## Crystals of space group Cmce that contain oxygen and their calculated volume per atom and maximum atomic spin moment

For 10 crystals of space group Cmce that contain oxygen we calculated the volume per atom and maximum atomic spin moment with PBE+U in VASP 6.6.1, and the table collects the results. The mean atomic mass is just the formula's atomic masses averaged, so it is not an output of the calculations.

| crystal | volume per atom (Å³) | max. spin moment of an atom (μB) | mean atomic mass (u) |
|---|---|---|---|
| Cr2Fe3O8 | 11.43 | 4.3 | 31 |
| KSrFeO3 | 16.91 | 4.1 | 38 |
| RbSrFeO3 | 17.58 | 4.1 | 46 |
| CsSrFeO3 | 18.51 | 4.1 | 54 |
| NaSrMnO3 | 15.66 | 3.9 | 36 |
| Li2Mn2SnO6 | 11.69 | 3.8 | 31 |
| CsBaMnO3 | 20.04 | 3.8 | 62 |
| RbBaMnO3 | 19.21 | 3.8 | 54 |
| Cs2MnO3 | 23.10 | 3.1 | 61 |
| MgMn2Ni2O8 | 10.90 | 1.9 | 29 |

In this table there is no clear connection between the maximum atomic spin moment and the volume per atom. The maximum atomic spin moment spans from 1.9 μB for MgMn2Ni2O8 up to 4.3 μB for Cr2Fe3O8.